Below are 11 crystals that contain aluminium with their static permittivity and estimated Vickers hardness. All values come from PBEsol calculations run in the unnamed code.

```
crystal            static relative permittivity  estimated Vickers hardness (GPa)
Al2GaB5N8 (Pm)                                9                              26.3
AlN (wurtzite)                                9                              18.0
GaAlN2 (P3m1)                                10                              17.0
AlGa2N3 (Cmc2_1)                             10                              16.7
Al2Ga3InN6 (P31m)                            10                              15.1
Al2InN3 (Cmc2_1)                             10                              13.2
Al2GaAsP2 (Cm)                               12                               6.9
Al3Ga2InP6 (Pm)                              12                               6.8
Al3Ga3As4P2 (P1)                             13                               6.6
Al5InP6 (P3m1)                               11                               6.2
AlInP2 (P3m1)                                12                               5.6
```

Of all entries, Al2GaB5N8 reaches the highest estimated Vickers hardness with 26.3 GPa, while AlInP2 stays at 5.6 GPa, the lowest value listed. The static permittivity mostly runs against the estimated Vickers hardness. A crystal whose estimated Vickers hardness is higher usually has a lower static permittivity. Al2GaAsP2 and Al5InP6 break the pattern. Al2GaAsP2 has the higher estimated Vickers hardness, 6.9 GPa to 6.2 GPa, but its static permittivity is higher, 12 to 11. Averaged over the 5 crystals that contain phosphorus, the estimated Vickers hardness is 6.4 GPa. For the rest it is 17.7 GPa.